For 17 crystals of space group Pm, mean nearest-neighbour distance and density were calculated with r2SCAN, using VASP. The results are tabulated below. Mean atomic mass follows directly from composition and needs no calculation.

| crystal | mean nearest-neighbour distance (Å) | mean atomic mass (u) | density (g/cm³) |
|---|---|---|---|
| Bi2SbAs5Te6 | 2.7705 | 119.99 | 6.61 |
| In3AgSbAsSe2 | 2.6635 | 100.87 | 5.59 |
| Hg6TeSe3S2 | 2.6333 | 136.01 | 7.68 |
| In4TeS3 | 2.5766 | 85.38 | 5.19 |
| HfTi2NbSi8 | 2.5124 | 49.32 | 5.51 |
| Sc2AlGa4InAs8 | 2.4893 | 69.37 | 4.60 |
| Mg2Zn2Se3S | 2.4266 | 56.04 | 3.95 |
| PdIr3Si3Ge | 2.4080 | 105.00 | 11.82 |
| HfV2NiSi4 | 2.3971 | 56.43 | 6.84 |
| Ni3Pt5Si6Ge2 | 2.3646 | 91.58 | 10.68 |
| TiNi3Si3Ge | 2.3584 | 47.60 | 6.00 |
| Ni3RuSi2Ge2 | 2.3350 | 59.82 | 7.64 |
| Ni2PdPtSi4 | 2.3300 | 66.40 | 8.19 |
| Al4SeS3 | 2.3149 | 35.38 | 2.45 |
| Ni3PtSi4 | 2.3007 | 60.44 | 7.88 |
| ZrTiMoN3 | 2.1067 | 46.18 | 7.20 |
| B2AsN | 1.6861 | 27.64 | 4.50 |

- At the top of the mean nearest-neighbour distance range is Bi2SbAs5Te6 with 2.7705 Å. At the bottom is B2AsN with 1.6861 Å.
- As a rule, the mean nearest-neighbour distance is larger in crystals whose mean atomic mass is higher.
- Compare Ni3Pt5Si6Ge2 and HfTi2NbSi8: mean atomic mass is 91.58 u and 49.32 u, mean nearest-neighbour distance is 2.3646 Å and 2.5124 Å. So Ni3Pt5Si6Ge2 has the higher mean atomic mass but the smaller mean nearest-neighbour distance.